### Comparing crystals of space group P3m1 by minimum direct gap, volume per atom and density

The table below lists the minimum direct gap, volume per atom and density of 12 crystals of space group P3m1. All values were calculated with PBE+D3 in Quantum ESPRESSO 7.5.

| crystal | minimum direct gap (eV) | volume per atom (Å³) | density (g/cm³) |
|---|---|---|---|
| Zn5CdTe6 | 0.9 | 29.500 | 5.65 |
| ZnCd2Se3 | 0.6 | 26.544 | 5.50 |
| In4Se3S | 0.3 | 28.977 | 5.22 |
| Zn2AsI | 0.3 | 27.480 | 5.02 |
| GaAlSb2 | 0.1 | 29.477 | 4.79 |
| Al2GaSb3 | 0.5 | 29.544 | 4.58 |
| GaAlAs2 | 0.7 | 23.155 | 4.42 |
| Zn5CdS6 | 1.7 | 20.333 | 4.30 |
| MgZnO2 | 1.8 | 12.066 | 4.19 |
| Al2SbAs | 0.3 | 26.250 | 3.96 |
| Al4Se3S | 2.1 | 24.346 | 3.21 |
| GaAlP2 | 1.6 | 20.534 | 3.21 |

As a general tendency, the density and the volume per atom rise together: crystals whose density is higher usually have a larger volume per atom. One exception is ZnCd2Se3 compared with Al2GaSb3: its density is higher, 5.50 g/cm³ against 4.58 g/cm³, but its volume per atom of 26.544 Å³ is smaller than the 29.544 Å³ of Al2GaSb3. A further exception concerns Zn5CdS6 and Al4Se3S. Zn5CdS6 has the higher density of the two (4.30 g/cm³ against 3.21 g/cm³), yet its volume per atom of 20.333 Å³ is smaller than the 24.346 Å³ of Al4Se3S. The density of a crystal follows from two quantities: the mean atomic mass and the volume per atom. Dividing the first, in u, by the second, in Å³, and multiplying by 1.6605 yields g/cm³. The density increases at each step of the series GaAlP2 3.21 g/cm³, GaAlAs2 4.42 g/cm³, GaAlSb2 4.79 g/cm³. In this series, one element moves down a group while the rest stay the same. If only the 6 crystals that contain aluminium are considered, the mean density is 4.03 g/cm³. The remaining crystals give a mean of 4.98 g/cm³.